**Calculated band gap, bulk modulus and lattice thermal conductivity at 300 K for crystals of space group Imm2**

We calculate the band gap, bulk modulus and lattice thermal conductivity at 300 K of 14 crystals of space group Imm2 with PBEsol in VASP and collect the values in the table below.

```
crystal    band gap (eV)  bulk modulus (GPa)  lattice thermal conductivity at 300 K (W/(m K))
CuSi2P3             0.00                 105                                               26
AgSi2P3             0.00                  95                                               12
Si9Ge               0.40                  91                                               50
AlGaInP3            1.42                  79                                               32
Al5As4P             1.29                  75                                               40
Ga5As4P             0.66                  72                                               28
GaIn2P3             0.81                  72                                               40
Al2InSbP2           0.24                  68                                               19
ZnCd2S3             1.23                  67                                               11
MgCd2S3             1.68                  60                                                9
In3Sb2As            0.00                  46                                               10
ZnCdHgTe3           0.21                  44                                                2
Ga2Se2S             1.25                  33                                                8
Al2Se2S             2.09                  31                                               10
```

A higher lattice thermal conductivity at 300 K tends to go with a higher bulk modulus. GaIn2P3 breaks the pattern relative to AgSi2P3. Its lattice thermal conductivity at 300 K is higher (40 W/(m K) against 12 W/(m K)), and still its bulk modulus is lower (72 GPa against 95 GPa). The tendency fails again for Al5As4P against CuSi2P3. With 40 W/(m K), Al5As4P has a higher lattice thermal conductivity at 300 K than CuSi2P3 with 26 W/(m K), while its bulk modulus, 75 GPa, is lower than the 105 GPa of CuSi2P3. Of the crystals, 3 contain silicon. Their mean bulk modulus is 97 GPa, compared with 59 GPa for the rest.